Crystals that contain ruthenium: elastic constant C13 and longitudinal speed of sound

The table holds calculated elastic constant C13 and longitudinal speed of sound. It covers 12 crystals that contain ruthenium. The calculations used PET-OMat-S in UPET.

```
crystal     structure  C13 (GPa)  longitudinal speed of sound (km/s)
NiRu2       CdI2 type      119.8                               6.126
CoRu           P4/mmm      181.1                               6.125
Ru2SiGe        P4/mmm      126.1                               6.128
Ti2TaRu3       P4/mmm      166.2                               5.630
Mn3Ru3AsP2        P-6      124.6                               5.775
Ti2NbRu3       P4/mmm      158.8                               6.090
HfPdRuSi2       I-4m2      112.7                               5.565
La2TiRuO6         R-3      129.1                               6.109
Al3Cu2Ru       P4/mmm      102.6                               6.076
Ru4BiP           P4mm      131.3                               4.236
TiTaAlRu         P4mm      129.6                               5.104
RuWN           P4/nmm      197.8                               5.995
```

The elastic constant C13 does not predict the longitudinal speed of sound here. No clear tendency is visible. Compare Ru4BiP and TiTaAlRu. Elastic constant C13: 131.3 GPa and 129.6 GPa. Longitudinal speed of sound: 4.236 km/s and 5.104 km/s. Similar elastic constant C13, different longitudinal speed of sound. Some of these crystals exist only as calculations. Whether all of them can be made is not shown here.